### Crystals that contain sulfur: calculated static permittivity and refractive index

The table below lists the static permittivity and refractive index of 12 crystals that contain sulfur. I calculated all values with r2SCAN in the unnamed plane-wave code.

| crystal | static relative permittivity | long-wavelength refractive index |
|---|---|---|
| LiBiS2 (R-3m) | 182.91 | 2.95 |
| CaLa2S4 (I-42d) | 21.05 | 2.58 |
| AlCuS2 (R-3m) | 9.28 | 2.51 |
| Zn2AlAgSe2S2 (Fmm2) | 8.77 | 2.42 |
| Zr2AsP3S12 (Pm) | 9.34 | 2.40 |
| Y2CdS4 (spinel) | 12.97 | 2.35 |
| Zn3BeS4 (P-43m) | 8.29 | 2.31 |
| KSbS2 (C2/c) | 16.13 | 2.25 |
| Mg2GaAgS4 (I-42m) | 7.32 | 2.18 |
| CsInS2 (I4/mcm) | 7.57 | 2.07 |
| NaInS2 (Pna2_1) | 6.99 | 2.03 |
| Na2LiTaSe3S (Cm) | 3.49 | 1.61 |

The highest static permittivity in the table belongs to LiBiS2, at 182.91, and the lowest to Na2LiTaSe3S, at 3.49. As a tendency, the refractive index and the static permittivity rise together in this table. The tendency does not hold for Zn2AlAgSe2S2 and KSbS2. The refractive index of Zn2AlAgSe2S2 is 2.42 and that of KSbS2 is 2.25, but the static permittivity of Zn2AlAgSe2S2, 8.77, is lower than the 16.13 of KSbS2.